Listed here are 7 films that contain nitrogen together with their mean nearest-neighbour distance and density of states near the Fermi level, each obtained from a PBEsol calculation in the unnamed plane-wave code.

```
crystal          crystal structure                     film  mean nearest-neighbour distance (Å)  DOS within 0.2 eV of the Fermi level (states/eV per atom)
ThN(001)                         –  13 Å, Th at the surface                                2.486                                                      0.411
Zr3C2N(10-10)               P6_322                    9.7 Å                                2.208                                                      0.437
YZrN2(10-10)                  R-3m                    9.5 Å                                2.182                                                      0.443
TiNb2N3(010)                  Cmcm                   15.3 Å                                2.136                                                      0.410
Zr2NbC2N(10-10)              P-3m1                    5.6 Å                                2.096                                                      0.601
TaMo3N4(10-10)               P-3m1                    4.9 Å                                2.064                                                      0.463
Ti3NbCN3(11-20)                R3m                    7.6 Å                                2.027                                                      0.498
```

Taken as a whole, the table shows a tendency for the density of states near the Fermi level to be lower in crystals whose mean nearest-neighbour distance is larger. Zr3C2N(10-10) goes against this trend. Its mean nearest-neighbour distance is larger than that of TiNb2N3(010), 2.208 Å against 2.136 Å. Yet its density of states near the Fermi level is higher, 0.437 states/eV per atom against 0.410 states/eV per atom. For the 3 crystals in the table that contain carbon, the mean density of states near the Fermi level comes to 0.512 states/eV per atom. The remaining crystals have a mean of 0.432 states/eV per atom. At 0.601 states/eV per atom, the density of states near the Fermi level of Zr2NbC2N(10-10) is the highest listed here. The lowest value, 0.410 states/eV per atom, is that of TiNb2N3(010).